### Crystals that contain carbon: mean nearest-neighbour distance and density

For 11 crystals that contain carbon, the mean nearest-neighbour distance and density were calculated in SevenNet with SevenNet-0. The results are tabulated here. Mean atomic mass is taken from the formula, not from the calculations.

```
crystal	mean nearest-neighbour distance (Å)	density (g/cm³)	mean atomic mass (u)
Ta2Nb4C3 (C2/m)	2.1942	9.974	86
TaMoCN (R-3m)	2.1779	11.459	76
HfNbC2 (P4/mmm)	2.2850	10.276	74
ScRu3C (Pm-3m)	2.2123	8.766	72
Zr4CN2 (I4/mmm)	2.2932	6.627	58
NbSiC2 (Cm)	1.9416	5.175	36
NbSi2C3 (P3m1)	1.9134	4.398	31
Si5SnC6 (C2)	1.9212	4.027	28
TiSi7C8 (P3m1)	1.9015	3.280	21
RbC8 (Fddd)	1.6346	2.437	20
CO2 (P6_322)	1.3938	2.687	15
```

The highest density belongs to TaMoCN, at 11.459 g/cm³. The lowest density belongs to RbC8, at 2.437 g/cm³. A higher mean atomic mass mostly goes with a higher density in this table. Ta2Nb4C3 runs against this: its mean atomic mass is higher than that of TaMoCN (86 u against 76 u), yet its density is lower (9.974 g/cm³ against 11.459 g/cm³). Ta2Nb4C3 has heavier atoms than TaMoCN and is still less dense. Its volume per atom is 14.235 Å³, that of TaMoCN 10.974 Å³, and this settles it. The mean density is 4.220 g/cm³ among the 4 crystals that contain silicon and 7.461 g/cm³ among the others.